Using PBE in VASP, we calculated the density and volume per atom of 11 crystals of two elements, and the results are collected in the table below. The mean atomic mass needs no calculation of this kind, as it follows from the formula alone.

<table>
<tr><th>crystal</th><th>structure</th><th>density (g/cm³)</th><th>mean atomic mass (u)</th><th>volume per atom (Å³)</th></tr>
<tr><td>TiB5</td><td>P6/mmm</td><td>3.91</td><td>16.99</td><td>7.22</td></tr>
<tr><td>SrBe2</td><td>I4/mcm</td><td>3.24</td><td>35.21</td><td>18.03</td></tr>
<tr><td>ZrO2</td><td>Pca2_1</td><td>5.88</td><td>41.07</td><td>11.60</td></tr>
<tr><td>Zr2B3</td><td>P-62m</td><td>3.70</td><td>42.98</td><td>19.30</td></tr>
<tr><td>BBr3</td><td>P4/mbm</td><td>4.18</td><td>62.63</td><td>24.90</td></tr>
<tr><td>Ru4Si3</td><td>Pm-3m</td><td>6.84</td><td>69.79</td><td>16.95</td></tr>
<tr><td>Zr2Cl</td><td>P4/mbm</td><td>4.58</td><td>72.63</td><td>26.33</td></tr>
<tr><td>LaB</td><td>Fd-3m</td><td>6.44</td><td>74.86</td><td>19.29</td></tr>
<tr><td>SiSb</td><td>P-3m1</td><td>4.26</td><td>74.92</td><td>29.20</td></tr>
<tr><td>Be3Bi2</td><td>P6/mmm</td><td>6.35</td><td>89.00</td><td>23.26</td></tr>
<tr><td>Ag2As</td><td>R-3m</td><td>8.75</td><td>96.89</td><td>18.39</td></tr>
</table>

For density, Ag2As sits at the upper end of the table with 8.75 g/cm³ and SrBe2 at the lower end with 3.24 g/cm³. Where the density is higher, the mean atomic mass is usually higher as well.

The trend is not without exceptions. The density of Ru4Si3 is higher than that of SiSb, 6.84 g/cm³ compared with 4.26 g/cm³, but the mean atomic mass of Ru4Si3 is lower: 69.79 u against 74.92 u. The volume per atom explains why SiSb falls behind Ru4Si3 on density despite its heavier atoms. At 29.20 Å³ against 16.95 Å³, the extra room more than offsets the extra mass.